# Overview of crystals of space group P-6m2 with calculated elastic constant C44 and band gap

The table lists the elastic constant C44 and band gap of 14 crystals of space group P-6m2, calculated with r2SCAN+rVV10 in VASP 6.6.1.

```json
[
  {"crystal": "AlN", "C44 (GPa)": 38.73, "band gap (eV)": 2.406},
  {"crystal": "Ag3Pd", "C44 (GPa)": 30.42, "band gap (eV)": 0.000},
  {"crystal": "Au3Pd", "C44 (GPa)": 22.06, "band gap (eV)": 0.000},
  {"crystal": "W3MoTe8", "C44 (GPa)": 19.07, "band gap (eV)": 0.922},
  {"crystal": "WMoTe4", "C44 (GPa)": 18.79, "band gap (eV)": 0.916},
  {"crystal": "WMoTe2S2", "C44 (GPa)": 18.05, "band gap (eV)": 0.000},
  {"crystal": "W3MoS8", "C44 (GPa)": 16.09, "band gap (eV)": 0.949},
  {"crystal": "W3MoSe8", "C44 (GPa)": 15.56, "band gap (eV)": 1.041},
  {"crystal": "W3MoO8", "C44 (GPa)": 15.11, "band gap (eV)": 0.387},
  {"crystal": "WMoO4", "C44 (GPa)": 15.10, "band gap (eV)": 0.488},
  {"crystal": "GaP", "C44 (GPa)": 9.02, "band gap (eV)": 1.235},
  {"crystal": "SiSnC2", "C44 (GPa)": 7.03, "band gap (eV)": 0.682},
  {"crystal": "BAs", "C44 (GPa)": 4.96, "band gap (eV)": 0.737},
  {"crystal": "SiPbC2", "C44 (GPa)": 4.50, "band gap (eV)": 0.000}
]
```

SiPbC2 marks the lower end of the elastic constant C44 values with 4.50 GPa, and AlN the upper end with 38.73 GPa. We find no clear link between the band gap and the elastic constant C44 in this set. Replacing one element by the next heavier one in its group gives no steady trend in the elastic constant C44: W3MoO8 15.11 GPa, W3MoS8 16.09 GPa, W3MoSe8 15.56 GPa, W3MoTe8 19.07 GPa.